### Mean nearest-neighbour distance, band gap, in-plane Young's modulus and work function of single layers

For 6 single layers, the mean nearest-neighbour distance, band gap, in-plane Young's modulus and work function listed here come from calculations with PBEsol, carried out in VASP.

| crystal | mean nearest-neighbour distance (Å) | band gap (eV) | in-plane Young's modulus (N/m) | work function (eV) |
|---|---|---|---|---|
| VCl3 | 2.3494 | 0.0 | 23.50 | 5.7 |
| AuP | 2.4435 | 0.0 | 24.27 | 4.7 |
| Ag2O | 2.2792 | 0.0 | 29.66 | 4.9 |
| VPtSe4 | 2.4964 | 0.0 | 41.63 | 5.2 |
| HfTi2Se6 | 2.5590 | 0.0 | 61.95 | 5.3 |
| Ta2SiTe2 | 2.6295 | 0.0 | 120.61 | 4.5 |

At one end of the range stands Ta2SiTe2, whose in-plane Young's modulus of 120.61 N/m is the highest here. At the other end is VCl3, with 23.50 N/m. As a rule, crystals with a higher in-plane Young's modulus here also have a larger mean nearest-neighbour distance, though the pattern is not without exceptions. The trend does not always hold. Ag2O has a higher in-plane Young's modulus than VCl3 (29.66 N/m against 23.50 N/m), yet its mean nearest-neighbour distance is smaller: 2.2792 Å compared with 2.3494 Å.